The minimum direct gap, mean nearest-neighbour distance and density given here for 14 crystals of four elements are calculated values (LDA, GPAW).

```
crystal     structure  minimum direct gap (eV)  mean nearest-neighbour distance (Å)  density (g/cm³)
AlGaIn2As4      P-42m                      0.3                                2.488            5.274
GaB3AsN3           Cm                      0.3                                1.559            3.914
CaGaGeH          P3m1                      0.9                                2.080            4.628
MgZnCdTe3        P3m1                      1.0                                2.670            5.316
BaCaFeH6        F-43m                      1.2                                1.819            3.993
RbKPb2O3         R-3m                      1.4                                2.369            6.374
ZrTiGe2O8        Immm                      1.4                                1.915            5.559
ZrGe2SnO6      P4/mmm                      1.7                                2.150            5.847
BeCdSeS           R3m                      1.9                                2.208            4.829
SiGe2SnO8        Cmm2                      2.0                                1.840            6.152
HfSiGe2O8        Cmm2                      2.4                                1.843            6.915
Hf2TiSiO8       I-4m2                      3.8                                1.771            6.962
Zr2SiGeO8         I-4                      4.3                                1.784            5.786
Ba2HfSi2O8       P4bm                      4.4                                1.819            5.581
```

Averaged over the 5 crystals that contain silicon, the minimum direct gap is 3.4 eV, while the other crystals give a mean of 1.1 eV. In general, the density is higher where the minimum direct gap is larger. Although the minimum direct gap of Ba2HfSi2O8 (4.4 eV) is larger than that of RbKPb2O3 (1.4 eV), the density of Ba2HfSi2O8 (5.581 g/cm³) is lower than that of RbKPb2O3 (6.374 g/cm³).